The table below lists the formation energy, minimum optical phonon frequency, Poisson's ratio and Young's modulus of 14 crystals that contain arsenic, which I calculated with PET-OMat-S+D3(BJ) in UPET.

```json
[
  {"crystal": "GaAsP2", "structure": "Cm", "formation energy (eV/atom)": -0.0159, "min. optical phonon at Γ (cm⁻¹)": 70.0, "Poisson's ratio": 0.205, "Young's modulus (GPa)": 97.68},
  {"crystal": "As2Te2Se", "structure": "R-3m", "formation energy (eV/atom)": -0.0729, "min. optical phonon at Γ (cm⁻¹)": 53.4, "Poisson's ratio": 0.276, "Young's modulus (GPa)": 60.25},
  {"crystal": "As2Te2S", "structure": "R-3m", "formation energy (eV/atom)": -0.0884, "min. optical phonon at Γ (cm⁻¹)": 50.5, "Poisson's ratio": 0.275, "Young's modulus (GPa)": 62.71},
  {"crystal": "Sb3AsTe4Se2", "structure": "R3m", "formation energy (eV/atom)": -0.1330, "min. optical phonon at Γ (cm⁻¹)": 21.8, "Poisson's ratio": 0.279, "Young's modulus (GPa)": 45.92},
  {"crystal": "Ga3SbAsP", "structure": "Cm", "formation energy (eV/atom)": -0.2254, "min. optical phonon at Γ (cm⁻¹)": 43.2, "Poisson's ratio": 0.255, "Young's modulus (GPa)": 93.10},
  {"crystal": "AlGa4In2As7", "structure": "Imm2", "formation energy (eV/atom)": -0.2576, "min. optical phonon at Γ (cm⁻¹)": 38.2, "Poisson's ratio": 0.276, "Young's modulus (GPa)": 84.66},
  {"crystal": "Al3In2AsP4", "structure": "R3m", "formation energy (eV/atom)": -0.3749, "min. optical phonon at Γ (cm⁻¹)": 41.1, "Poisson's ratio": 0.289, "Young's modulus (GPa)": 94.94},
  {"crystal": "Al6SbAs3P2", "structure": "Cm", "formation energy (eV/atom)": -0.3810, "min. optical phonon at Γ (cm⁻¹)": 67.6, "Poisson's ratio": 0.278, "Young's modulus (GPa)": 98.13},
  {"crystal": "Al3Ga2As3P2", "structure": "Imm2", "formation energy (eV/atom)": -0.4113, "min. optical phonon at Γ (cm⁻¹)": 63.9, "Poisson's ratio": 0.263, "Young's modulus (GPa)": 108.13},
  {"crystal": "Al3As2P", "structure": "P6_3mc", "formation energy (eV/atom)": -0.4550, "min. optical phonon at Γ (cm⁻¹)": 45.1, "Poisson's ratio": 0.274, "Young's modulus (GPa)": 105.47},
  {"crystal": "Al2GaAsP2", "structure": "I-4m2", "formation energy (eV/atom)": -0.4582, "min. optical phonon at Γ (cm⁻¹)": 90.7, "Poisson's ratio": 0.265, "Young's modulus (GPa)": 113.92},
  {"crystal": "Al2AsP", "structure": "Pm", "formation energy (eV/atom)": -0.4870, "min. optical phonon at Γ (cm⁻¹)": 65.5, "Poisson's ratio": 0.275, "Young's modulus (GPa)": 108.78},
  {"crystal": "Al5AsP4", "structure": "I-4", "formation energy (eV/atom)": -0.5433, "min. optical phonon at Γ (cm⁻¹)": 133.7, "Poisson's ratio": 0.274, "Young's modulus (GPa)": 115.34},
  {"crystal": "TiCoAs", "structure": "half-Heusler", "formation energy (eV/atom)": -0.8810, "min. optical phonon at Γ (cm⁻¹)": 261.7, "Poisson's ratio": 0.278, "Young's modulus (GPa)": 232.19}
]
```

GaAsP2 has the highest formation energy in the table, at -0.0159 eV/atom, while the lowest formation energy, -0.8810 eV/atom, belongs to TiCoAs. Crystals with a higher Young's modulus tend to have a lower formation energy, although the trend is not without exceptions. This does not hold for GaAsP2 and Sb3AsTe4Se2. Although the Young's modulus of GaAsP2 is higher (97.68 GPa compared with 45.92 GPa), its formation energy of -0.0159 eV/atom is higher than the -0.1330 eV/atom of Sb3AsTe4Se2. Although their Young's moduli are almost equal, at 97.68 GPa for GaAsP2 and 98.13 GPa for Al6SbAs3P2, the formation energy differs clearly: -0.0159 eV/atom against -0.3810 eV/atom.